# Bulk modulus, density and maximum zone-centre phonon frequency without LO shift of crystals that contain phosphorus from calculation

The table below lists 15 crystals that contain phosphorus together with their bulk modulus, density and maximum zone-centre phonon frequency without LO shift, all of which were calculated with GFN1-xTB in tblite 0.8.0.

| crystal | bulk modulus (GPa) | density (g/cm³) | max. phonon at Γ, no LO shift (cm⁻¹) |
|---|---|---|---|
| In3As2P (Imm2) | 58 | 5.3 | 326 |
| In2AsP (C2) | 60 | 5.1 | 336 |
| In5As2P3 (R3m) | 61 | 5.0 | 345 |
| In5As2P3 (C2) | 61 | 5.0 | 342 |
| In5AsP3N (Cm) | 62 | 5.1 | 408 |
| AlGa2AsP2 (I-4m2) | 65 | 3.7 | 370 |
| Al5GaP6 (P31m) | 67 | 2.5 | 382 |
| Al5As4P (Cm) | 68 | 3.6 | 406 |
| Al6SbAsP4 (Pm) | 68 | 3.0 | 424 |
| Al5As3P2 (Cm) | 68 | 3.3 | 407 |
| Al7As3P4 (R3m) | 69 | 3.0 | 432 |
| Ga3In2P5 (C2) | 72 | 4.2 | 354 |
| InB3P4 (I-42m) | 120 | 3.7 | 633 |
| B3AsP2 (Cm) | 159 | 3.8 | 768 |
| B4P3N (Pmm2) | 189 | 3.0 | 870 |

The two ends of the table in bulk modulus are B4P3N, with 189 GPa, and In3As2P, with 58 GPa, the former having the highest bulk modulus and the latter the lowest bulk modulus. On the whole, the maximum zone-centre phonon frequency without LO shift and the bulk modulus rise together: where the maximum zone-centre phonon frequency without LO shift is higher, the bulk modulus is mostly higher too, with some exceptions. In5AsP3N and Ga3In2P5 run against this tendency. In5AsP3N has the higher maximum zone-centre phonon frequency without LO shift (408 cm⁻¹ against 354 cm⁻¹), while its bulk modulus of 62 GPa is lower than the 72 GPa of Ga3In2P5.